Calculated values only: ionisation energy and minimum direct gap of 11 sheets that contain zirconium, obtained with Quantum ESPRESSO 7.5 at the rev-vdW-DF2 level.

<table>
<tr><th>crystal</th><th>form</th><th>ionisation energy (eV)</th><th>minimum direct gap (eV)</th></tr>
<tr><td>ZrHf3Se8</td><td>2 layers</td><td>5.7</td><td>0.465</td></tr>
<tr><td>ZrHfSe3S</td><td>2 layers</td><td>5.8</td><td>0.496</td></tr>
<tr><td>ZrHf2Se6</td><td>2 layers</td><td>5.7</td><td>0.504</td></tr>
<tr><td>ZrSnS4</td><td>single layer</td><td>6.7</td><td>0.797</td></tr>
<tr><td>ZrSe2</td><td>3 layers</td><td>5.7</td><td>1.034</td></tr>
<tr><td>ZrHfS4</td><td>2 layers</td><td>6.5</td><td>1.041</td></tr>
<tr><td>ZrHf4S10</td><td>2 layers</td><td>6.5</td><td>1.113</td></tr>
<tr><td>ZrSn3S8</td><td>single layer</td><td>6.8</td><td>1.165</td></tr>
<tr><td>Zr2Hf3S10</td><td>single layer</td><td>6.6</td><td>1.173</td></tr>
<tr><td>ZrSeS</td><td>4 layers</td><td>6.1</td><td>1.194</td></tr>
<tr><td>ZrNCl</td><td>single layer</td><td>6.9</td><td>2.116</td></tr>
</table>

The minimum direct gap ranges from 0.465 eV for ZrHf3Se8 to 2.116 eV for ZrNCl. Broadly, where the ionisation energy is higher, the minimum direct gap is larger too. Not every pair fits. ZrSnS4 has 6.7 eV for the ionisation energy and ZrSeS has 6.1 eV, but the minimum direct gap of ZrSnS4 (0.797 eV) is smaller than that of ZrSeS (1.194 eV). The 5 crystals that contain selenium have a mean minimum direct gap of 0.739 eV. The others average 1.234 eV.